# A table of distance to the site's neighbours and change in volume per atom for point defects in crystals that contain molybdenum

For this part of the report we calculated the distance to the site's neighbours and change in volume per atom of 16 point defects in crystals that contain molybdenum using PET-MAD-S 1.6 in UPET, and the results are collected in the table.

```
crystal   crystal structure                      defect  mean distance to neighbours (Å)  change in volume (%)
WMo6C7                P-6m2                     16.7% V                           2.1619                 -1.50
Mo                      bcc                    12.5% Re                           2.7297                 -0.96
Al5CuWMo             P4/mmm                      20% Ge                           2.7560                 -0.36
GaMo3                 Pm-3n  Al-doped, cell of 32 atoms                           2.7684                  0.05
WMoN2              P6_3/mmc   O-doped, cell of 32 atoms                           2.2516                  0.32
TaMoCN                 P3m1                     12.5% O                           2.2920                  0.34
NbMoCN                 P3m1   O-doped, cell of 32 atoms                           2.2964                  0.35
HfMoN2                P-6m2   C-doped, cell of 36 atoms                           2.2358                  0.41
TaMo              CsCl type  Hf-doped, cell of 32 atoms                           2.8312                  0.54
Al5Mo3                 Pmmm                    8.33% Nb                           2.8285                  0.62
TaWMo                  I4mm                      20% Nb                           2.9827                  0.88
WMo3N4                P-3m1   B-doped, cell of 32 atoms                           2.2050                  1.07
MoSi2                P6_222  Zr-doped, cell of 27 atoms                           2.6766                  2.45
Pt2MoSi3             Pmc2_1  Sb-doped, cell of 24 atoms                           2.7248                  2.79
MoN                P6_3/mmc                      25% Na                           2.4504                  5.19
W2MoN3               Pmn2_1                     16.7% O                           2.2056                  6.46
```

For these crystals, the distance to the site's neighbours does not follow the change in volume per atom in any obvious way.